Calculated density, mean nearest-neighbour distance and minimum direct gap of crystals that contain vanadium

We calculated the density, mean nearest-neighbour distance and minimum direct gap of 8 crystals that contain vanadium with PBE+D3(BJ), using VASP, and collected the results in the table below.

```
crystal    structure  density (g/cm³)  mean nearest-neighbour distance (Å)  minimum direct gap (eV)
VInP2Br2          Pm             5.09                               2.5049                     0.45
VReTeS3       Pmn2_1             6.99                               2.4002                     0.74
VInN2Cl2          Cm             3.91                               2.0660                     1.43
VGaHg4O8        F222             8.23                               1.8884                     0.86
TaVMo2O11        R3m             4.47                               1.7809                     1.32
VOF3         P-42_1m             3.02                               1.7280                     3.26
V2O5             P-1             3.28                               1.6800                     1.92
VAsO5            P-1             3.27                               1.6780                     1.44
```

Broadly speaking, the crystals whose mean nearest-neighbour distance is larger are the ones whose minimum direct gap is smaller. One exception is VOF3 compared with VAsO5: VOF3 has the larger mean nearest-neighbour distance of the two (1.7280 Å against 1.6780 Å), yet its minimum direct gap is larger (3.26 eV against 1.44 eV). For the mean nearest-neighbour distance, the range runs from 1.6780 Å for VAsO5 up to 2.5049 Å for VInP2Br2.